Listed below are 11 crystals of space group C2/m that contain arsenic. Their density of states near the Fermi level and density were calculated in VASP 6.6.1 with PBEsol. Unlike the other columns, mean atomic mass follows directly from the formula.

```
crystal     mean atomic mass (u)  DOS within 0.2 eV of the Fermi level (states/eV per atom)  density (g/cm³)
SrLaPd4As4                  95.2                                                       0.38             8.23
LaAsP2                      68.9                                                       0.38             5.56
SrCaPd4As4                  85.3                                                       0.38             7.46
Y4BiAsO4                    70.4                                                       0.13             6.26
CaLaPd4As4                  90.4                                                       0.38             7.98
BaLaPd4As4                 100.2                                                       0.39             8.43
W2As3                      118.5                                                       0.37            11.51
Li3Al2As2                   32.1                                                       0.26             2.65
BaNi2As2                    80.9                                                       0.70             6.91
Mn3As2                      62.9                                                       0.87             7.83
CrAsP                       52.6                                                       0.27             6.53
```

Where mean atomic mass is higher, density is mostly higher as well. An exception is LaAsP2: its mean atomic mass is higher than that of CrAsP (68.9 u against 52.6 u), yet its density is lower (5.56 g/cm³ against 6.53 g/cm³). The volume per atom explains the lower density of LaAsP2 relative to CrAsP: 20.596 Å³ versus 13.394 Å³, enough to outweigh its heavier atoms. A further exception: although the mean atomic mass of Y4BiAsO4 (70.4 u) is higher than that of Mn3As2 (62.9 u), the density of Y4BiAsO4 (6.26 g/cm³) is lower than that of Mn3As2 (7.83 g/cm³). Density is mean atomic mass over volume per atom. Each atom of Y4BiAsO4 occupies 18.656 Å³, while in Mn3As2 it is only 13.344 Å³, so Y4BiAsO4 is less dense although its atoms are heavier. W2As3 has the highest density (11.51 g/cm³), and Li3Al2As2 has the lowest density (2.65 g/cm³). In CaLaPd4As4 7.98 g/cm³, SrLaPd4As4 8.23 g/cm³, BaLaPd4As4 8.43 g/cm³, one element moves down its group and density rises at each step. Not all crystals listed here are necessarily possible to make. Some exist only on paper, and calculations like these do not settle the question.